Calculations with MACE-MPA-0 in MACE supplied the elastic constant C12 and elastic constant C13 shown for the 9 crystals of space group R3m in this table. Mean atomic masses are listed for reference. They follow from the formulas rather than from the calculations.

| crystal | C12 (GPa) | C13 (GPa) | mean atomic mass (u) |
|---|---|---|---|
| Ga3InSb4 | 30 | 25.20 | 101 |
| CoNi2Cu2 | 122 | 88.00 | 61 |
| HfTi4Nb2N7 | 161 | 206.69 | 47 |
| SrZrAg2Sn2 | 50 | 47.99 | 105 |
| Al2Ga3As4N | 70 | 45.05 | 58 |
| NiCu3Ag2Sn2 | 83 | 75.06 | 88 |
| Zr2NiPtSn2 | 99 | 90.39 | 112 |
| TaNbMnMo3 | 165 | 125.17 | 103 |
| Si6GeSnC6 | 90 | 101.47 | 31 |

There is a broad tendency for the elastic constant C12 to follow the elastic constant C13, so that a higher elastic constant C13 mostly comes with a higher elastic constant C12. Compare Si6GeSnC6 with CoNi2Cu2. The former has the higher elastic constant C13, 101.47 GPa against 88.00 GPa, but its elastic constant C12 is lower, 90 GPa against 122 GPa. The elastic constant C13 ranges from 25.20 GPa for Ga3InSb4 to 206.69 GPa for HfTi4Nb2N7.